Calculated formation energy, density and mean nearest-neighbour distance for crystals that contain barium

Table of formation energy, density and mean nearest-neighbour distance, calculated with SevenNet-0 in SevenNet 0.13.0, covering 8 crystals that contain barium. The mean atomic mass needs no calculation beyond the formula.

| crystal | structure | formation energy (eV/atom) | mean atomic mass (u) | density (g/cm³) | mean nearest-neighbour distance (Å) |
|---|---|---|---|---|---|
| Ba3SiO | Pm-3m | -1.2102 | 91.2 | 4.7 | 2.957 |
| Ba2CrHgS4 | P4/mmm | -1.2659 | 81.9 | 4.6 | 2.566 |
| BaZnO2 | Cmcm | -2.0424 | 58.7 | 6.0 | 2.212 |
| BaO | P4/nmm | -2.4074 | 76.7 | 5.7 | 2.611 |
| BaZr2SnO6 | P4/mmm | -2.7801 | 53.4 | 5.9 | 2.281 |
| Ba2LaTaO6 | P4/mmm | -2.9350 | 69.1 | 6.8 | 2.289 |
| Ba2ZrTiO6 | P4/mmm | -3.1898 | 51.0 | 5.9 | 2.209 |
| BaCaHf2O6 | Amm2 | -3.3710 | 63.0 | 7.3 | 2.161 |

There is a general tendency here for a higher formation energy to go with a lower density. Compare BaZnO2 with BaZr2SnO6: BaZnO2 has the higher formation energy (-2.0424 eV/atom against -2.7801 eV/atom) but the higher density (6.0 g/cm³ against 5.9 g/cm³). Range of density: from 4.6 g/cm³ for Ba2CrHgS4 up to 7.3 g/cm³ for BaCaHf2O6.